# Calculated band gaps for crystals of space group R3m

The numbers in this table are calculated, not measured: band gaps for 6 crystals of space group R3m, from PBE runs in FLEUR. The mean atomic mass doesn't depend on the calculations at all. It follows from the formula.

```
crystal    mean atomic mass (u)  band gap (eV)
Hf2Ti2C3N                  62.8            0.0
ZnPbTe2                   131.9            0.7
NbVCO                      43.0            0.0
WSiC2                      59.0            0.0
CdPbSeS                   107.7            1.2
TiSiC2                     25.0            1.3
```

We see no clear connection between mean atomic mass and band gap for these crystals.